Films that contain silicon: surface energy and mean nearest-neighbour distance

What follows are calculated surface energy and mean nearest-neighbour distance for 8 films that contain silicon. I did the calculations in UPET 0.3.1 at the PET-OMat-S+D3(BJ) level.

| crystal | crystal structure | film | surface energy (J/m²) | mean nearest-neighbour distance (Å) |
|---|---|---|---|---|
| CsRbSiI5Br(010) | Imm2 | 15.9 Å | 0.170 | 2.8902 |
| ScNbSi2(010) | Pmn2_1 | 6.9 Å | 2.152 | 2.4964 |
| Y2Ni2SiTe(11-20) | R3m | 8.6 Å | 1.527 | 2.4963 |
| CoIrSi2(100) | P2_1 | 9.2 Å | 2.825 | 2.3046 |
| FeSi(001) | P2_13 | 8.8 Å | 3.032 | 2.2836 |
| HfSiO4(010) | Cmmm | 6.5 Å | 1.294 | 1.8279 |
| Si3GeO8(001) | Immm | 9.2 Å | 1.504 | 1.7589 |
| LiSiNO(100) | Pca2_1 | 7.8 Å | 1.954 | 1.6882 |

FeSi(001) comes out on top in surface energy at 3.032 J/m², while CsRbSiI5Br(010) sits at the bottom with 0.170 J/m². I looked for a trend between mean nearest-neighbour distance and surface energy, but the values look scattered.